I ran LAK calculations in VASP for 20 crystals of two elements, and the table below gives the density, volume per atom and maximum atomic spin moment that came out of them.

| crystal | structure | density (g/cm³) | volume per atom (Å³) | max. spin moment of an atom (μB) |
|---|---|---|---|---|
| CrTe | NiAs type | 5.977 | 24.95 | 4.0 |
| Gd2O3 | P6/mmm | 6.006 | 20.04 | 6.7 |
| MgMn | CsCl type | 3.614 | 18.20 | 4.2 |
| EuO | rock salt | 8.323 | 16.76 | 6.5 |
| SmO | rock salt | 8.248 | 16.75 | 5.4 |
| VAu | P4/nmm | 12.579 | 16.36 | 0.9 |
| GdN | rock salt | 8.970 | 15.85 | 6.7 |
| FePd3 | Cu3Au type | 10.062 | 15.48 | 3.6 |
| FePt3 | Cu3Au type | 17.352 | 15.34 | 3.6 |
| Fe2Ni | antifluorite | 6.490 | 14.53 | 3.2 |
| FeNi | CsCl type | 7.848 | 12.12 | 3.2 |
| MoO2 | rutile | 6.010 | 11.78 | 1.9 |
| FeCo3 | Cu3Au type | 8.199 | 11.78 | 3.0 |
| GaNi3 | Cu3Au type | 8.740 | 11.67 | 0.4 |
| FeNi3 | Cu3Au type | 8.391 | 11.47 | 3.3 |
| AlNi3 | Cu3Au type | 7.359 | 11.46 | 0.4 |
| CoNi3 | Cu3Au type | 8.706 | 11.21 | 2.1 |
| FeO | rock salt | 5.978 | 9.98 | 3.7 |
| NiO | rock salt | 6.513 | 9.52 | 1.7 |
| CrN | I4/mmm | 5.886 | 9.31 | 2.7 |

The volume per atom follows the maximum atomic spin moment fairly well, in the sense that crystals whose maximum atomic spin moment is larger mostly have a larger volume per atom too. An example that does not follow the pattern is FeO, whose maximum atomic spin moment of 3.7 μB exceeds the 0.9 μB of VAu, while the volume per atom of FeO (9.98 Å³) is smaller than that of VAu (16.36 Å³). The same happens with CrN and GaNi3. At 2.7 μB, CrN has a larger maximum atomic spin moment than GaNi3 (0.4 μB), but its volume per atom (9.31 Å³) is still smaller than that of GaNi3 (11.67 Å³). Averaged over the 7 crystals that contain nickel, the maximum atomic spin moment is 2.0 μB, compared with 4.1 μB for the rest.